For 10 point defects in crystals that contain mercury, the maximum shift of a host atom, defect formation energy, outward shift of the neighbours and density of states near the Fermi level were calculated with PBEsol, using VASP, and the results are collected in the following table.

| crystal | crystal structure | defect | max. shift of a host atom (Å) | defect formation energy (eV) | mean outward shift of neighbours (Å) | DOS within 0.4 eV of the Fermi level (states/eV per atom) |
|---|---|---|---|---|---|---|
| LiHg | CsCl type | Li-on-Hg antisite, cell of 32 atoms | 0.07 | 1.29 | 0.1 | 0.321 |
| Na2HgSn | F-43m | Sn vacancy, cell of 31 atoms | 0.62 | 0.70 | −0.3 | 0.245 |
| Hg | P6/mmm | Hg vacancy (14-fold site), cell of 26 atoms | 0.20 | 0.25 | 0.0 | 0.268 |
| BaHg | CsCl type | Ba vacancy, cell of 31 atoms | 0.16 | 1.98 | 0.1 | 0.790 |
| LiHg2Bi | Heusler | Li-on-Hg antisite, cell of 32 atoms | 0.19 | −0.47 | 0.1 | 0.339 |
| Na6HgSb | P-6m2 | Sb-on-Na antisite (site 2 of 2), cell of 24 atoms | 0.98 | −0.62 | −0.1 | 0.308 |
| Na2Li4HgPb | P4/mmm | Na-on-Pb antisite, cell of 32 atoms | 0.22 | 1.35 | 0.2 | 0.388 |
| Ba2CuHgO4 | P4/mmm | Hg-on-Ba antisite, cell of 32 atoms | 0.05 | 6.25 | 0.0 | 0.120 |
| KHg2 | Imma | K vacancy, cell of 23 atoms | 0.09 | 1.29 | 0.0 | 0.463 |
| Mg2ZnHgO4 | P4/mmm | O vacancy (next to 2 Hg and 4 Mg), cell of 31 atoms | 0.85 | 1.33 | −0.1 | 0.011 |

- The density of states near the Fermi level and the outward shift of the neighbours rise together in most cases, though not in every pair of crystals.
- One departure concerns the K vacancy in KHg2 and the Li-on-Hg antisite in LiHg. With a density of states near the Fermi level of 0.463 states/eV per atom, the K vacancy in KHg2 exceeds the Li-on-Hg antisite in LiHg (0.321 states/eV per atom), while its outward shift of the neighbours, at 0.0 Å, is smaller than that of the Li-on-Hg antisite in LiHg, at 0.1 Å.
- Of the crystals listed, the Ba vacancy in BaHg has the highest density of states near the Fermi level, at 0.790 states/eV per atom, and the O vacancy in Mg2ZnHgO4 the lowest density of states near the Fermi level, at 0.011 states/eV per atom.